# Results for crystals of space group P3m1: basal-plane lattice thermal conductivity at 300 K, volume per atom, Poisson's ratio and elastic constant C13

We consider 6 crystals of space group P3m1. Their basal-plane lattice thermal conductivity at 300 K, volume per atom, Poisson's ratio and elastic constant C13 were computed in VASP at the PBEsol level and are listed below.

| crystal | basal-plane lattice thermal conductivity at 300 K (W/(m K)) | volume per atom (Å³) | Poisson's ratio | C13 (GPa) |
|---|---|---|---|---|
| MgCd2Se3 | 5.6 | 27.529 | 0.3637 | 35.70 |
| ZnCdSeS | 10.2 | 23.486 | 0.3438 | 41.99 |
| ScAlGaN3 | 11.1 | 9.653 | 0.2444 | 93.90 |
| Al2GaSb3 | 33.7 | 29.083 | 0.2658 | 28.09 |
| Al3As2P | 52.6 | 22.076 | 0.2715 | 40.78 |
| GaB2As3 | 67.8 | 16.417 | 0.2145 | 47.85 |

Among these crystals, the volume per atom of Al2GaSb3 is largest, namely 29.083 Å³. That of ScAlGaN3 is smallest, namely 9.653 Å³. An inverse trend is visible. Crystals with a larger volume per atom mostly show a lower elastic constant C13.

ZnCdSeS is an exception. Its volume per atom is larger than that of Al3As2P (23.486 Å³ against 22.076 Å³). Yet its elastic constant C13, 41.99 GPa, is higher than that of Al3As2P, 40.78 GPa. On average, the volume per atom is 18.384 Å³ for the 3 crystals that contain gallium, and 24.364 Å³ for the rest.